Volume per atom, elastic constant C12 and elastic constant C44 for a set of crystals that contain oxygen

The table covers 12 crystals that contain oxygen. Each row gives volume per atom, elastic constant C12 and elastic constant C44 as calculated with GFN1-xTB, using tblite 0.8.0.

| crystal | structure | volume per atom (Å³) | C12 (GPa) | C44 (GPa) |
|---|---|---|---|---|
| AlGa3O6 | R3 | 10.330 | 126.8 | 10.04 |
| MgGa4CdO8 | F-43m | 11.580 | 80.8 | 46.66 |
| YAl2Ga5O12 | R3 | 10.465 | 128.9 | 16.30 |
| Ga3InO6 | R3 | 11.062 | 109.3 | 9.03 |
| ScGa3O6 | R3 | 10.076 | 104.9 | 34.36 |
| NbRu3O8 | R-3 | 9.863 | 116.9 | 44.09 |
| MgGa4CdO8 | R3m | 11.355 | 76.0 | 26.76 |
| RuO2 | rutile | 10.551 | 148.9 | 72.99 |
| RuO2 | Pa-3 | 9.716 | 134.7 | 83.81 |
| Ga6BiPO14 | R3m | 12.496 | 78.6 | 22.79 |
| VGa3O7 | R3m | 11.880 | 81.1 | 12.62 |
| MgZnGa4O8 | F-43m | 11.329 | 83.0 | 56.31 |

The elastic constant C12 ranges from 76.0 GPa for MgGa4CdO8 (R3m) up to 148.9 GPa for RuO2 (rutile). Crystals with a higher elastic constant C12 mostly have a smaller volume per atom, though not without exception. RuO2 (rutile) and NbRu3O8 go against this: RuO2 (rutile) has the higher elastic constant C12 (148.9 GPa against 116.9 GPa), yet its volume per atom is larger, 10.551 Å³ against 9.863 Å³.